Calculated minimum direct gaps of crystals that contain zinc

Below are calculated minimum direct gaps for 10 crystals that contain zinc. The method throughout is AM05+U, and the code is VASP 6.6.1. The crystal structures were relaxed beforehand with PBEsol, not with the method used for these values. Keep in mind that the mean atomic mass is fixed by the formula and is not an output of the calculations.

```json
[
  {"crystal": "ZnCdCl4 (I-4)", "mean atomic mass (u)": 53.3, "minimum direct gap (eV)": 3.781},
  {"crystal": "ZnS (R3m)", "mean atomic mass (u)": 48.7, "minimum direct gap (eV)": 2.741},
  {"crystal": "V2Zn2O7 (C2/m)", "mean atomic mass (u)": 31.3, "minimum direct gap (eV)": 2.593},
  {"crystal": "MgZn2O3 (P3m1)", "mean atomic mass (u)": 33.8, "minimum direct gap (eV)": 2.093},
  {"crystal": "CdZnS2 (P-4m2)", "mean atomic mass (u)": 60.5, "minimum direct gap (eV)": 1.715},
  {"crystal": "CdZnS2 (Cm)", "mean atomic mass (u)": 60.5, "minimum direct gap (eV)": 1.657},
  {"crystal": "ZnTe (R3m)", "mean atomic mass (u)": 96.5, "minimum direct gap (eV)": 1.652},
  {"crystal": "CdZnS2 (P3m1)", "mean atomic mass (u)": 60.5, "minimum direct gap (eV)": 1.603},
  {"crystal": "CdZnS2 (R3m)", "mean atomic mass (u)": 60.5, "minimum direct gap (eV)": 1.555},
  {"crystal": "ZnIn2Se4 (I-4)", "mean atomic mass (u)": 87.3, "minimum direct gap (eV)": 1.071}
]
```

The minimum direct gap ranges from 1.071 eV for ZnIn2Se4 up to 3.781 eV for ZnCdCl4. Where the minimum direct gap is larger, the mean atomic mass is usually lower. Take ZnCdCl4 (minimum direct gap 3.781 eV, mean atomic mass 53.3 u) and V2Zn2O7 (minimum direct gap 2.593 eV, mean atomic mass 31.3 u). The first has the larger minimum direct gap, but its mean atomic mass is higher, which goes against the trend.